Each of the 9 crystals of the CsCl type in this table has its volume per atom and shortest interatomic distance from a PBEsol calculation run in the unnamed code.

| crystal | volume per atom (Å³) | shortest distance (Å) |
|---|---|---|
| TiS | 13.64 | 2.61 |
| TiAs | 15.64 | 2.73 |
| HfOs | 16.76 | 2.79 |
| MgPd | 15.52 | 2.72 |
| ScCu | 16.54 | 2.78 |
| TiAl | 15.75 | 2.73 |
| MgRh | 14.66 | 2.67 |
| ScIr | 16.22 | 2.76 |
| CuPd | 12.99 | 2.56 |

Where the shortest interatomic distance is larger, the volume per atom is usually larger too. Across the table, shortest interatomic distances run from 2.56 Å for CuPd to 2.79 Å for HfOs.